**Calculated band gap and mean nearest-neighbour distance for crystals of space group I4mm that contain chlorine**

The table below lists the band gap and mean nearest-neighbour distance of 6 crystals of space group I4mm that contain chlorine, which I calculated with PBE in VASP 6.6.1.

```
crystal     band gap (eV)  mean nearest-neighbour distance (Å)
Cs2SnICl5             1.7                               2.8342
Ba3SrCl4F4            5.5                               2.7900
Sr4H4BrCl3            4.1                               2.7110
Cs2CdCl3F             3.3                               2.6806
La3PrCl4O4            0.4                               2.6377
La3ScCl4O4            4.0                               2.5111
```

The mean nearest-neighbour distance ranges from 2.5111 Å for La3ScCl4O4 to 2.8342 Å for Cs2SnICl5. There is no clear tendency linking mean nearest-neighbour distance and band gap among these entries. These are calculated results only. They do not show whether all the crystals can be made, and some have never existed except on paper.